## Cobalt-doped crystals: calculated density of states near the Fermi level and distance to the site's neighbours

We report the density of states near the Fermi level and distance to the site's neighbours of 11 cobalt-doped crystals. Each value was calculated with PBEsol, as implemented in the unnamed plane-wave code.

```
crystal   crystal structure                                                             defect  DOS within 0.4 eV of the Fermi level (states/eV per atom)  mean distance to neighbours (Å)
Nb3Ir                 Pm-3n                                         Co-doped, cell of 32 atoms                                                        0.8                           2.8317
FeSb2                I4/mcm                                         Co-doped, cell of 24 atoms                                                        0.8                           2.7476
PtMo3                 Pm-3n                                         Co-doped, cell of 32 atoms                                                        1.0                           2.7117
Ru6WMo                P-6m2                                         Co-doped, cell of 24 atoms                                                        0.9                           2.6655
ThRu2              I4_1/amd  Co-doped, +1% biaxial strain in the (001) plane, cell of 24 atoms                                                        1.1                           2.6142
VRh                  P4/mmm                                         Co-doped, cell of 32 atoms                                                        1.1                           2.5963
V3Pt                  Pm-3n                                         Co-doped, cell of 32 atoms                                                        1.2                           2.5898
Pt4Si3Ge                 Pm                                         Co-doped, cell of 32 atoms                                                        0.3                           2.5887
Ni5Pd                  C2/m                                         Co-doped, cell of 36 atoms                                                        1.5                           2.5212
Cr2CuS4              spinel                                         Co-doped, cell of 28 atoms                                                        0.4                           2.2632
Mn2AlB2                Cmmm                                         Co-doped, cell of 25 atoms                                                        0.6                           2.1313
```

The density of states near the Fermi level and the distance to the site's neighbours show no clear relation in this set. The distance to the site's neighbours spans from 2.1313 Å for Co-doped Mn2AlB2 to 2.8317 Å for Co-doped Nb3Ir.